## Values of maximum shift of a host atom and defect formation energy in aluminium vacancies

This table covers 17 aluminium vacancies. Their maximum shift of a host atom and defect formation energy were obtained from calculations with PET-OMat-S in UPET 0.3.1.

| crystal | crystal structure | defect | max. shift of a host atom (Å) | defect formation energy (eV) |
|---|---|---|---|---|
| ScAlBi2O6 | R3 | Al vacancy, cell of 39 atoms | 0.47 | 10.0 |
| Al2InN3 | P3m1 | Al vacancy (site 3 of 4), cell of 47 atoms | 0.30 | 8.7 |
| AlGaInN3 | P3m1 | Al vacancy (site 2 of 2), cell of 35 atoms | 0.51 | 7.9 |
| Al3GaB2N6 | Cm | Al vacancy (site 2 of 3), cell of 35 atoms | 0.19 | 7.8 |
| ThAl4C4 | I4/m | Al vacancy, cell of 26 atoms | 0.30 | 5.4 |
| GaAlP2 | P3m1 | Al vacancy (site 1 of 3), cell of 35 atoms | 0.17 | 4.8 |
| Al3Ga3SbAs5 | P3m1 | Al vacancy (site 2 of 3), cell of 35 atoms | 0.31 | 3.5 |
| Al6Sb2As3P | Cm | Al vacancy (site 2 of 6), cell of 35 atoms | 0.73 | 3.4 |
| AlInP2 | R3m | Al vacancy, cell of 27 atoms | 2.23 | 3.3 |
| AlAs | I-4m2 | Al vacancy, +1.5% biaxial strain in the (001) plane, cell of 31 atoms | 0.05 | 3.2 |
| AlGa5As6 | R3 | Al vacancy, cell of 47 atoms | 0.25 | 3.1 |
| AlSb | I-4m2 | Al vacancy, +1.6% biaxial strain in the (001) plane, cell of 53 atoms | 0.24 | 2.4 |
| Zr2AlC | P6_3/mmc | Al vacancy, cell of 31 atoms | 0.05 | 2.3 |
| Al4CoNiRh2 | P4/mmm | Al vacancy, cell of 31 atoms | 0.07 | 2.2 |
| Al3Pd2 | C2/m | Al vacancy (11-fold site), −1.5% biaxial strain in the (11-20) plane, cell of 29 atoms | 0.16 | 2.1 |
| LiAlAg2 | Heusler | Al vacancy, cell of 31 atoms | 0.02 | 1.4 |
| Al | P6_3/mmc | Al vacancy (site 1 of 2), cell of 47 atoms | 0.03 | 0.5 |

Crystals with a larger maximum shift of a host atom generally have a higher defect formation energy as well. Take the Al vacancy in AlInP2 and the Al vacancy in Al2InN3. The maximum shift of a host atom of the Al vacancy in AlInP2 is larger, 2.23 Å against 0.30 Å, but its defect formation energy, 3.3 eV, is lower than that of the Al vacancy in Al2InN3, 8.7 eV. Of all entries, the highest defect formation energy belongs to the Al vacancy in ScAlBi2O6 (10.0 eV) and the lowest defect formation energy to the Al vacancy in Al (0.5 eV). Averaged over the 3 crystals that contain nitrogen, the defect formation energy is 8.1 eV, compared with 3.4 eV for the remaining entries.